Crystals that contain strontium and their band gap and volume per atom

For 8 crystals that contain strontium, the table gives band gap and volume per atom. The values come from r2SCAN calculations run in VASP. Mean atomic masses come straight from the formulas, not from the calculations.

| crystal | structure | mean atomic mass (u) | band gap (eV) | volume per atom (Å³) |
|---|---|---|---|---|
| SrMg3O4 | I4/mmm | 28 | 3.40 | 11.7 |
| SrO | NiAs type | 52 | 3.52 | 17.0 |
| SrCuS2 | P4/nmm | 54 | 0.00 | 21.1 |
| SrO | zinc blende | 52 | 2.88 | 21.9 |
| SrBeTe5 | P4/mmm | 105 | 0.00 | 30.9 |
| Sr2TeS | P4/mmm | 84 | 2.35 | 33.0 |
| Sr3Y | Cu3Au type | 88 | 0.00 | 49.3 |
| SrTe | zinc blende | 108 | 3.23 | 51.7 |

SrTe and SrMg3O4 mark the two ends of the range in volume per atom, with 51.7 Å³ and 11.7 Å³. On the whole, mean atomic mass follows volume per atom: where the volume per atom is larger, the mean atomic mass tends to be higher.

SrO (zinc blende) and SrCuS2 go against this: SrO (zinc blende) has the larger volume per atom of the two (21.9 Å³ against 21.1 Å³), yet its mean atomic mass is lower, 52 u against 54 u. For the 3 entries that contain oxygen, the mean volume per atom comes to 16.9 Å³, while the rest come to 37.2 Å³.